## Computed values for point defects in crystals that contain tin: defect formation energy, maximum shift of a host atom and outward shift of the neighbours

The table summarizes PBEsol results from VASP for the defect formation energy, maximum shift of a host atom and outward shift of the neighbours of 12 point defects in crystals that contain tin.

| crystal | crystal structure | defect | defect formation energy (eV) | max. shift of a host atom (Å) | mean outward shift of neighbours (Å) |
|---|---|---|---|---|---|
| Si5SnC6 | P3m1 | Si-on-C antisite (site 5 of 6), cell of 48 atoms | 3.68 | 0.30 | 0.226 |
| Li4Mg2SiSn | Cmm2 | Mg-on-Li antisite (site 1 of 5), cell of 32 atoms | 0.86 | 0.21 | 0.092 |
| SiGeSnN4 | Pm | Ge-on-Si antisite (site 1 of 2), cell of 28 atoms | 2.02 | 0.09 | 0.081 |
| Cu2SnBi | P-6m2 | Bi-on-Sn antisite, cell of 32 atoms | 0.18 | 0.05 | 0.050 |
| Si4SnC5 | P3m1 | C vacancy (site 2 of 5), cell of 39 atoms | 3.69 | 0.17 | 0.006 |
| Si3SnO8 | Cmmm | O vacancy (next to 3 Si), cell of 23 atoms | 6.31 | 0.13 | −0.001 |
| Si7Ge8Sn | Pm | Si-on-Ge antisite (site 7 of 8), cell of 32 atoms | 0.01 | 0.03 | −0.030 |
| SiGeSn2 | P-4m2 | Si-on-Ge antisite, +0.5% biaxial strain in the (001) plane, cell of 32 atoms | 0.22 | 0.03 | −0.034 |
| Ba2TiSnO6 | Fm-3m | O vacancy, cell of 39 atoms | 4.09 | 0.34 | −0.058 |
| SiGe2SnO8 | P2 | Si-on-Ge antisite (site 1 of 2), cell of 24 atoms | −2.81 | 0.09 | −0.074 |
| HfSnO4 | Cmmm | O vacancy (next to 2 Hf and 1 Sn), cell of 23 atoms | 4.83 | 0.66 | −0.118 |
| Mg2SiSnN4 | I-4 | Si-on-Mg antisite (site 2 of 2), cell of 40 atoms | 2.23 | 0.29 | −0.288 |

- Looking down the table, the crystals with a higher defect formation energy mostly show a larger maximum shift of a host atom as well.
- Not every crystal follows this pattern. Compare the O vacancy in Si3SnO8 and the Si-on-C antisite in Si5SnC6, whose defect formation energy values are 6.31 eV and 3.68 eV, respectively. Although the defect formation energy of the O vacancy in Si3SnO8 is higher, its maximum shift of a host atom (0.13 Å) is smaller than that of the Si-on-C antisite in Si5SnC6 (0.30 Å).
- Likewise, the defect formation energy of the Si-on-Ge antisite in SiGeSn2 (0.22 eV) is higher than that of the Si-on-Ge antisite in SiGe2SnO8 (−2.81 eV), even though the maximum shift of a host atom of the Si-on-Ge antisite in SiGeSn2 is smaller: 0.03 Å against 0.09 Å.
- The mean maximum shift of a host atom is 0.06 Å among the 4 crystals that contain germanium and 0.27 Å among the rest.

Defect energies are given for neutral defects, with atoms exchanged with the pure elements.